### Computed minimum direct gaps across crystals that contain aluminium

This table collects 9 crystals that contain aluminium. Their minimum direct gaps were calculated with PySCF at the WC level. Before these calculations, the crystal structures had been relaxed with PBE. The mean atomic mass column needs no calculation of its own, since the formula fixes it.

| crystal | mean atomic mass (u) | minimum direct gap (eV) |
|---|---|---|
| Al5AgSe8 (F-43m) | 62 | 0.364 |
| AlInP2 (R3m) | 51 | 1.397 |
| ScAl3N4 (Pm-3m) | 23 | 2.017 |
| Ga3AlN4 (P-43m) | 37 | 2.057 |
| YScAl2N4 (Pm) | 30 | 2.599 |
| Al2GaInO6 (R3) | 33 | 2.958 |
| LuAl2GaO6 (R3) | 39 | 3.594 |
| AlN (wurtzite) | 20 | 4.208 |
| AlBN2 (P3m1) | 16 | 4.690 |

Crystals with a higher mean atomic mass tend to have a smaller minimum direct gap, though not in every case. An example that goes the other way: the mean atomic mass of LuAl2GaO6 (39 u) is higher than that of ScAl3N4 (23 u), and still LuAl2GaO6 has a larger minimum direct gap, 3.594 eV compared with 2.017 eV. Among the crystals in the table, AlBN2 has the largest minimum direct gap at 4.690 eV, and Al5AgSe8 has the smallest at 0.364 eV.